Here we compare ionisation energy and maximum atomic spin moment for 8 films with (11-20) faces. The values come from calculations with r2SCAN, run in VASP 6.6.1. The geometry was not relaxed here. That step used PBEsol beforehand.

| crystal | crystal structure | film | ionisation energy (eV) | max. spin moment of an atom (μB) |
|---|---|---|---|---|
| EuZn2AsP(11-20) | P3m1 | 4.1 Å | 3.4 | 6.6 |
| MnCdTe2(11-20) | P3m1 | 9.0 Å | 5.2 | 4.4 |
| CrCuS2(11-20) | R3m | 6.9 Å | 5.0 | 3.1 |
| MnTe(11-20) | wurtzite | 8.9 Å | 4.9 | 4.5 |
| NiP2O6(11-20) | P-31m | 6.7 Å | 7.8 | 1.7 |
| Cs2TiPCl(11-20) | P-6m2 | 6.4 Å | 2.9 | 0.8 |
| LiCrPBr(11-20) | P3m1 | 7.0 Å | 4.9 | 3.6 |
| KGdS2(11-20) | R-3m | 4.0 Å | 5.3 | 6.8 |

Compare ionisation energy with maximum atomic spin moment. No clear pattern emerges in this table. Maximum atomic spin moment spans from 0.8 μB for Cs2TiPCl(11-20) to 6.8 μB for KGdS2(11-20). So KGdS2(11-20) has the largest maximum atomic spin moment and Cs2TiPCl(11-20) the smallest maximum atomic spin moment.